**Films that contain copper compared by surface energy and work function**

For 8 films that contain copper, the table gives the surface energy and work function as calculated with PBEsol in Quantum ESPRESSO 7.5.

| crystal | crystal structure | film | surface energy (J/m²) | work function (eV) |
|---|---|---|---|---|
| LaCu2(11-20) | P6/mmm | 8.6 Å | 1.3 | 3.50 |
| Zr3Cu2Rh(100) | Cmmm | 9.1 Å | 1.7 | 3.78 |
| Hf2Al3Cu(010) | Cm | 8.6 Å | 1.9 | 4.42 |
| La2CuO4(100) | I4/mmm | 4.0 Å | 1.0 | 4.45 |
| Al4Cu5Ir(010) | C2/m | 6.0 Å | 1.6 | 4.73 |
| Cu4Pt(10-11) | R-3m | 9.1 Å | 1.9 | 4.86 |
| NiCu(110) | P4/mmm | 7.0 Å | 2.3 | 4.96 |
| CoCu(001) | P2/m | 14.2 Å | 2.0 | 5.04 |

The work function is largest for CoCu(001) and smallest for LaCu2(11-20): 5.04 eV against 3.50 eV. On the whole, the crystals with the higher surface energy also have the larger work function. Zr3Cu2Rh(100) and La2CuO4(100) break the tendency. The surface energy is higher for Zr3Cu2Rh(100) (1.7 J/m², against 1.0 J/m²), while the work function is smaller for Zr3Cu2Rh(100) (3.78 eV, against 4.45 eV).